Maximum atomic spin moment and gap between filled and empty levels of 10 point defects in crystals that contain nitrogen, from AM05 calculations in VASP. Geometries come from a relaxation with r2SCAN.

| crystal | crystal structure | defect | max. spin moment of an atom (μB) | gap between filled and empty levels (eV) |
|---|---|---|---|---|
| SiN2 | Pa-3 | W-doped, cell of 48 atoms | 1.46 | 0.13 |
| Si3N4 | I-43d | C-doped, cell of 28 atoms | 0.34 | 0.63 |
| SiGe5N8 | I-4 | N interstitial, cell of 29 atoms | 0.31 | 0.12 |
| AlN | zinc blende | C-doped, cell of 54 atoms | 0.28 | 0.00 |
| Sr6AlGaN6 | P-6 | Si-doped, cell of 28 atoms | 0.18 | 0.00 |
| YGa2InN4 | I-4 | Ca-doped, cell of 32 atoms | 0.15 | 0.00 |
| Mg2SiGeN4 | P2_1 | Bi-doped, cell of 32 atoms | 0.42 | 0.11 |
| MgCN2 | R-3m | In-doped, cell of 64 atoms | 0.34 | 0.14 |
| NaCNO | R3m | N vacancy, cell of 51 atoms | 0.31 | 0.00 |
| Ge2N2O | Cmc2_1 | In-doped, cell of 40 atoms | 0.18 | 0.00 |

Maximum atomic spin moment and gap between filled and empty levels tend to rise together in this table. W-doped SiN2 and C-doped Si3N4 go against this. W-doped SiN2 has the larger maximum atomic spin moment (1.46 μB against 0.34 μB) but a smaller gap between filled and empty levels (0.13 eV against 0.63 eV). 4 crystals contain silicon. Their mean gap between filled and empty levels is 0.25 eV, that of the others 0.02 eV.